## Table of net spin moments per atom for crystals of three elements

Listed here are net spin moments per atom for 8 crystals of three elements. The values were obtained from calculations with PBEsol+U in Quantum ESPRESSO. The crystal structures had been relaxed beforehand with r2SCAN. The mean atomic mass was obtained from the formula, not from the calculations.

```
crystal  structure  net moment per atom (μB)  mean atomic mass (u)
MnCdSe2        R3m                     1.250                 81.32
MnCdTe2        R3m                     1.250                105.64
GeNi2O4     spinel                     0.571                 36.29
Rb2MnF6      Fm-3m                     0.333                 37.76
Ta2CuO6   P4_2/mnm                     0.111                 57.94
Rb2VF6       Fm-3m                     0.111                 37.32
ZrVF6        Fm-3m                     0.000                 32.02
TiVF6        Fm-3m                     0.000                 26.60
```

Where the net spin moment per atom is larger, the mean atomic mass is usually higher too. Not all crystals follow this pattern. For GeNi2O4, the net spin moment per atom is 0.571 μB and thus larger than the 0.111 μB of Ta2CuO6, while the mean atomic mass of GeNi2O4 (36.29 u) is lower than that of Ta2CuO6 (57.94 u). The 3 crystals that contain manganese have a mean net spin moment per atom of 0.944 μB, against 0.159 μB for the remaining crystals.